# A survey of mean nearest-neighbour distance, elastic constant C12, shear modulus and elastic constant C11 in crystals that contain copper

For 16 crystals that contain copper, the mean nearest-neighbour distance, elastic constant C12, shear modulus and elastic constant C11 were calculated with PBEsol, using the unnamed code. The results are collected in the table that follows.

```
crystal,structure,mean nearest-neighbour distance (Å),C12 (GPa),shear modulus (GPa),C11 (GPa)
Al4CuRh5,P4/mmm,2.5374,150,108,335.3
Al3CuRu2,P4/mmm,2.5417,134,103,294.8
Nb4Cu3,P6/mmm,2.5463,168,75,284.2
ZnGaCuIr,I-4m2,2.6328,152,59,236.4
AlCu6Rh,P-6m2,2.5529,157,59,260.1
GaCu2BS4,I-42m,2.0665,86,47,147.1
LiCuS,P4_2/mmc,2.3844,43,39,128.2
Cu4W,I4/m,2.4940,170,38,263.0
ErYCu2,Heusler,2.9547,51,37,114.8
Al2CuAsSe2,I-4m2,2.4112,36,32,126.2
GaCuTe2,I-42d,2.5659,45,27,79.5
Cu2PbS2,I4/mmm,2.5158,52,27,136.5
MgCu2SiSe4,I-42m,2.3613,62,24,90.7
TiZnCu2S4,I-42m,2.2745,86,20,107.9
CuGeAsTe,R3m,2.4246,61,19,86.1
AlCu2AgTe4,I-42m,2.5627,58,9,63.3
```

As a rule, though not without exceptions, the elastic constant C11 rises with the elastic constant C12. The trend fails for CuGeAsTe against LiCuS: CuGeAsTe leads in elastic constant C12 (61 GPa against 43 GPa), but its elastic constant C11 is lower (86.1 GPa against 128.2 GPa). Those 3 crystals that contain tellurium average 55 GPa in elastic constant C12, while the remaining ones average 104 GPa.

Whether all of these crystals can be prepared is not something these calculations can settle, and several of them have so far existed only in theory.